**Minimum direct gaps of crystals of space group P4/mmm: calculated values**

For 12 crystals of space group P4/mmm I computed the minimum direct gaps with PBE in Quantum ESPRESSO 7.5. The table gives the results. Only the mean atomic mass is not a calculated quantity here, since it follows from the formula.

| crystal | minimum direct gap (eV) | mean atomic mass (u) |
|---|---|---|
| Li6IClO2 | 4.33 | 24 |
| Ba2SrZr3O9 | 3.46 | 52 |
| Cs2BaPbBr6 | 2.41 | 109 |
| LaTi2AgO6 | 2.16 | 44 |
| ZrHfSn2O6 | 1.80 | 60 |
| Rb2PdCl4 | 1.58 | 60 |
| ZrTiGe2O6 | 1.50 | 38 |
| Ca2ScNbO6 | 1.48 | 31 |
| Sr2ScNbO6 | 0.99 | 41 |
| Ba2ScNbO6 | 0.76 | 51 |
| RbKSn2I6 | 0.44 | 112 |
| Ba2YNbO6 | 0.25 | 55 |

The minimum direct gap ranges from 0.25 eV for Ba2YNbO6 to 4.33 eV for Li6IClO2. There is no clear pattern connecting the mean atomic mass with the minimum direct gap in these data.